## Computed density, shear modulus and volume per atom for crystals of space group P-6m2

Listed below are the density, shear modulus and volume per atom of 16 crystals of space group P-6m2, as calculated with PET-OMat-S using UPET 0.3.1. The column for the mean atomic mass contains no calculated results, since this quantity is determined by the formula.

```
crystal     density (g/cm³)  mean atomic mass (u)  shear modulus (GPa)  volume per atom (Å³)
La4TiAs4C              4.69                    92                   11                  32.4
Ca3SiTe                3.00                    55                   14                  30.5
Sr2AgAuSb2             6.89                   121                   25                  29.1
RbCd6Au4               9.78                   141                   13                  23.9
LiZr4AlC2              4.85                    53                   33                  18.1
Y5GaN6                 5.02                    50                   47                  16.5
Ni2SbAs                8.13                    79                   37                  16.0
Nb4AlGaC2              6.90                    62                   97                  14.8
GaIn5N6                6.83                    61                   55                  14.8
ScV2BrN2               5.31                    42                   91                  13.3
In2NiSnO6              6.40                    50                   21                  13.0
Al2Ni7Ge2              7.46                    55                   56                  12.3
TiTaCo6               10.28                    73                   89                  11.8
Ta4WN5                14.96                    98                  204                  10.9
CrFe3                  8.61                    55                   95                  10.6
VMoN2                  7.71                    44                  195                   9.4
```

In general, a larger volume per atom is accompanied by a lower shear modulus. One deviation from the trend is found when Y5GaN6 is compared with In2NiSnO6: with a larger volume per atom (16.5 Å³ against 13.0 Å³), Y5GaN6 nevertheless has a shear modulus that is higher (47 GPa against 21 GPa). Nb4AlGaC2 and Al2Ni7Ge2 constitute a further exception. The volume per atom of Nb4AlGaC2 (14.8 Å³) is larger than that of Al2Ni7Ge2 (12.3 Å³), but its shear modulus (97 GPa) is higher than that of Al2Ni7Ge2 (56 GPa). The shear modulus is highest for Ta4WN5 (204 GPa) and lowest for La4TiAs4C (11 GPa).